We ran PW91 in GPAW on 14 crystals of four elements. What came out is the volumes per atom you see in the table. Don't count the mean atomic mass as a result. It comes from the formula alone.

| crystal | mean atomic mass (u) | volume per atom (Å³) |
|---|---|---|
| ScTaGe2O6 (Fm-3m) | 47 | 13.0 |
| NiRuSiGe (P2_1) | 65 | 13.1 |
| NiPdPtRu (Pmmm) | 115 | 14.0 |
| Sr2CaMoO6 (Fm-3m) | 41 | 14.3 |
| NbSiGeC (R3m) | 51 | 17.1 |
| SiGePbC (R3m) | 80 | 20.5 |
| AlGa4InP6 (P3m1) | 51 | 22.0 |
| GaInAsP (Pmm2) | 73 | 25.0 |
| GaIn3AsP3 (Pmm2) | 73 | 25.6 |
| ZnHg2SeS2 (P3m1) | 102 | 25.8 |
| Na2ScTe2F (Cmmm) | 61 | 25.8 |
| Ga6Sb3AsP2 (Pm) | 77 | 25.8 |
| Mg4TeSeS2 (P3m1) | 46 | 26.5 |
| ZnSn2SeS2 (P3m1) | 74 | 31.3 |

The volume per atom doesn't tell you much about the mean atomic mass here. They aren't related in any clear way. The volume per atom runs from 13.0 Å³ for ScTaGe2O6 up to 31.3 Å³ for ZnSn2SeS2.